# Data for point defects in crystals that contain nitrogen: gap between filled and empty levels and maximum atomic spin moment

Listed here are the gap between filled and empty levels and maximum atomic spin moment of 13 point defects in crystals that contain nitrogen, each value calculated with r2SCAN+D3(BJ) in the unnamed plane-wave code. The structures used here were relaxed beforehand with r2SCAN.

\begin{tabular}{lrrrr}
\hline
crystal & crystal structure & defect & gap between filled and empty levels (eV) & max. spin moment of an atom (μB) \\
\hline
Hf3Ti3N4O6 & Amm2 & 16.7\% Cl & 0.9 & 0.6 \\
AlGa2N3 & Imm2 & Ti-doped, cell of 30 atoms & 0.0 & 0.6 \\
Ge3N4 & P31c & C-doped, cell of 28 atoms & 1.2 & 0.5 \\
YSc4N5 & C2/m & Sc vacancy (site 2 of 2), cell of 49 atoms & 0.0 & 0.4 \\
CsCSN & Pnma & B-doped, cell of 32 atoms & 0.8 & 0.3 \\
Ga3AsN2 & Cmc2\_1 & F interstitial, cell of 37 atoms & 0.6 & 0.2 \\
BeSiN2 & Pna2\_1 & In-doped, cell of 32 atoms & 0.0 & 0.2 \\
Sc2InN3 & Immm & Ge-doped, cell of 30 atoms & 0.1 & 0.2 \\
Sc3AlIn2N6 & P31m & N interstitial, cell of 37 atoms & 0.7 & 0.2 \\
AlGa7N8 & Cm & Si-doped, cell of 48 atoms & 0.4 & 0.2 \\
Al3BN4 & Cmc2\_1 & Al interstitial, cell of 33 atoms & 0.9 & 0.2 \\
Ge2SiN4 & Cc & N vacancy (site 2 of 4), cell of 27 atoms & 0.4 & 0.1 \\
Zr4BrN4Cl3 & – & Cl vacancy (site 1 of 2), sheet, cell of 35 atoms & 0.2 & 0.1 \\
\hline
\end{tabular}

There is no clear tendency linking the gap between filled and empty levels with the maximum atomic spin moment among these crystals.